**Crystals that contain germanium: Debye temperature and longitudinal speed of sound**

Using UPET and PET-OMat-S, I worked out the Debye temperature and longitudinal speed of sound of 10 crystals that contain germanium. The results are gathered in the table.

```
crystal        structure  elastic Debye temperature (K)  longitudinal speed of sound (km/s)
Nb3Ir3Si2GeSn         Pm                         234.32                                 4.6
PdIrGe                Pm                         242.09                                 4.2
SiGe7Sn2            Imm2                         297.00                                 4.5
Ni2Pd2SiGe          P4mm                         347.53                                 5.2
Nb3Ge              Pm-3n                         352.00                                 5.4
Si7Ge4Sn              Cm                         425.33                                 6.1
WGe2              I4/mmm                         427.33                                 5.3
WGeO5               Amm2                         502.58                                 6.6
Si4GePb2C5            Cm                         504.06                                 6.2
ZrCo6Si2Ge4        P-6m2                         506.71                                 6.3
```

If I sort the table by Debye temperature, ZrCo6Si2Ge4 comes out on top at 506.71 K and Nb3Ir3Si2GeSn at the bottom at 234.32 K. Crystals with a higher longitudinal speed of sound mostly turn out to have a higher Debye temperature as well. Nb3Ir3Si2GeSn and PdIrGe break the pattern. With 4.6 km/s, Nb3Ir3Si2GeSn has the higher longitudinal speed of sound (against 4.2 km/s for PdIrGe), while its Debye temperature of 234.32 K is lower than the 242.09 K of PdIrGe. Splitting the table in two, I get a mean Debye temperature of 318.88 K for the 3 crystals that contain tin and of 411.76 K for the rest.